Let's start with the table. It has 9 crystals that contain oxygen, and the formation energy, band gap and density for each come from calculations with AM05 in SIESTA 5.4.2.

```
crystal	structure	formation energy (eV/atom)	band gap (eV)	density (g/cm³)
CoBiO3	P4mm	-1.0129	0.0	9.31
HfGeO4	P-4m2	-2.3740	0.9	8.27
ScTiBi2O6	Amm2	-2.2135	0.0	7.50
SrTi2PbO6	P4/mmm	-2.8227	1.9	6.70
LiFe2CuO6	R32	-1.1071	0.0	5.23
Sr2ZrTiO6	P4/mmm	-3.2900	1.8	5.19
HfSiO4	F-43m	-2.9587	5.4	3.24
RbPH2O4	P2_1/m	-1.8844	5.3	2.84
K4TiO4	P-1	-2.2369	3.4	2.62
```

For density, the two ends are CoBiO3 at 9.31 g/cm³ and K4TiO4 at 2.62 g/cm³. If you sort by density, the band gap mostly goes down, so a higher density tends to come with a smaller band gap. If you compare HfGeO4 with LiFe2CuO6, it goes against the trend. HfGeO4 has the higher density (8.27 g/cm³ against 5.23 g/cm³), and still its band gap (0.9 eV) is larger than that of LiFe2CuO6 (0.0 eV). It helps to remember that AM05 usually gives band gaps smaller than those measured.